# Crystals of space group P6_3/m: maximum atomic spin moments

For 11 crystals of space group P6_3/m, maximum atomic spin moments were calculated with r2SCAN in VASP, and the table gives the results. Structures come from an earlier relaxation with PBE+U. Mean atomic mass needs no calculation and is derived from the formula.

```
crystal     max. spin moment of an atom (μB)  mean atomic mass (u)
Fe2Se3O9                                4.13                  35.2
Mn2Se3O9                                3.93                  35.1
K2VGe3O9                                0.98                  32.7
Ba4V2O9                                 0.00                  53.0
Rb2Mn3SnO9                              2.90                  39.9
Ca4V2O9                                 0.00                  27.1
Rb2VSi3O9                               0.99                  30.0
Cr2S3O9                                 2.89                  24.6
Fe2Te3O9                                4.13                  45.6
Sr4V2O9                                 0.00                  39.8
Ni2Te3O9                                1.27                  46.0
```

Rb2Mn3SnO9 and Sr4V2O9 match in mean atomic mass (39.9 u against 39.8 u) but not in maximum atomic spin moment (2.90 μB against 0.00 μB). Knowing the mean atomic mass of a crystal here says little about its maximum atomic spin moment.